The following table holds 10 films with (110) faces that contain cobalt. For each of them the mean nearest-neighbour distance and surface energy were calculated with MACE-MPA-0, and the program used was MACE.

| crystal | crystal structure | film | mean nearest-neighbour distance (Å) | surface energy (J/m²) |
|---|---|---|---|---|
| VCo2Sn(110) | Heusler | 8.4 Å | 2.43 | 1.41 |
| ScVMnCo(110) | P4mm | 6.2 Å | 2.47 | 1.69 |
| AlGaCo2(110) | P4/mmm | 4.0 Å | 2.46 | 1.83 |
| Al2CoIr(110) | Heusler | 12.4 Å | 2.51 | 1.95 |
| TaAlCoRu(110) | P4mm | 8.8 Å | 2.55 | 1.99 |
| TiBeCo2(110) | Heusler | 5.9 Å | 2.36 | 2.27 |
| TiVMnCo(110) | P4mm | 8.2 Å | 2.41 | 2.28 |
| CoRh(110) | P4/mmm | 3.8 Å | 2.43 | 2.31 |
| FeCoNi2B2(110) | Fmm2 | 5.4 Å | 2.04 | 2.73 |
| CoNiB(110) | Fmmm | 7.2 Å | 2.03 | 2.86 |

If we compare two crystals, the one with the larger mean nearest-neighbour distance will in most cases have the lower surface energy. TaAlCoRu(110) and VCo2Sn(110) go against this. Although TaAlCoRu(110) has the larger mean nearest-neighbour distance of the two (2.55 Å and 2.43 Å), its surface energy of 1.99 J/m² is higher than the 1.41 J/m² of VCo2Sn(110). Of all the crystals in the table, TaAlCoRu(110) has the largest mean nearest-neighbour distance, 2.55 Å, and CoNiB(110) the smallest, 2.03 Å.